Surface energy and mean nearest-neighbour distance in films with (001) faces

The table holds the surface energy and mean nearest-neighbour distance of 9 films with (001) faces. All values are my own calculations with PBEsol, run in Quantum ESPRESSO 7.5.

```
crystal      crystal structure    film  surface energy (J/m²)  mean nearest-neighbour distance (Å)
HfTiO4(001)               P2_1  15.1 Å                  2.561                                 1.97
HfO2(001)               rutile   4.8 Å                  2.404                                 1.99
ZrGe2(001)                Cmcm   3.8 Å                  1.471                                 2.60
Ti(001)                    fcc  14.2 Å                  1.794                                 2.80
Ag(001)                    fcc   4.1 Å                  1.137                                 2.83
GaBi(001)               P4/nmm  18.8 Å                  0.285                                 2.92
SnTe(001)            rock salt  12.6 Å                  0.232                                 2.96
Li(001)                    fcc  15.1 Å                  0.523                                 3.05
KCl(001)             rock salt   9.3 Å                  0.131                                 3.10
```

Crystals with a higher surface energy mostly have a smaller mean nearest-neighbour distance, though not without exceptions. Ti(001) does not fit this: its surface energy is higher than that of ZrGe2(001) (1.794 J/m² against 1.471 J/m²), yet its mean nearest-neighbour distance is larger (2.80 Å against 2.60 Å). In this set the surface energy is lowest for KCl(001) (0.131 J/m²) and highest for HfTiO4(001) (2.561 J/m²).